Computed energy above the bulk and effective hole mass for a set of sheets that contain selenium

For 9 sheets that contain selenium, we report the energy above the bulk and effective hole mass as obtained from calculations with r2SCAN+D3(BJ), run in GPAW.

\begin{tabular}{lrrr}
\hline
crystal & form & energy above the bulk (J/m²) & hole mass (mₑ) \\
\hline
BiSbTe2Se & 2 layers & 0.31 & 0.418 \\
Sn3Se5S & 2 layers & 0.30 & 0.360 \\
SnSe2 & 2 layers & 0.30 & 0.342 \\
SnSeS & 4 layers & 0.30 & 0.423 \\
GeAsSe & single layer & 0.30 & 1.928 \\
Zr2HfSe6 & 2 layers & 0.36 & 0.203 \\
HfPtSe2S2 & 2 layers & 0.40 & 0.353 \\
WMoTeSe3 & single layer & 0.44 & 0.547 \\
In4TeSeS2 & 2 layers & 0.24 & 0.288 \\
\hline
\end{tabular}

Among the crystals listed, the largest effective hole mass belongs to GeAsSe (1.928 mₑ) and the smallest effective hole mass to Zr2HfSe6 (0.203 mₑ). In this table, the effective hole mass and the energy above the bulk show no clear relation to each other. With effective hole masses of 0.360 mₑ and 0.353 mₑ, Sn3Se5S and HfPtSe2S2 are almost alike in this respect, yet their energies above the bulk differ clearly, at 0.30 J/m² and 0.40 J/m².